### Single layers that contain tellurium: mean nearest-neighbour distance and minimum direct gap

Below are the mean nearest-neighbour distance and minimum direct gap of 6 single layers that contain tellurium. All values were calculated with TPSS using VASP.

```
crystal   mean nearest-neighbour distance (Å)  minimum direct gap (eV)
WTeSe                                   2.607                     1.45
GaInTe2                                 2.708                     1.43
MoTeSe                                  2.609                     1.36
PbBi2Te4                                3.149                     1.34
BiSbTe3                                 3.072                     1.15
Sb2Te3                                  3.044                     1.00
```

Where the mean nearest-neighbour distance is larger, the minimum direct gap tends to be smaller. PbBi2Te4 and Sb2Te3 go against this tendency. The mean nearest-neighbour distance of PbBi2Te4 is larger (3.149 Å against 3.044 Å), but its minimum direct gap is larger (1.34 eV against 1.00 eV). Of all entries, PbBi2Te4 has the largest mean nearest-neighbour distance, at 3.149 Å, and WTeSe the smallest, at 2.607 Å.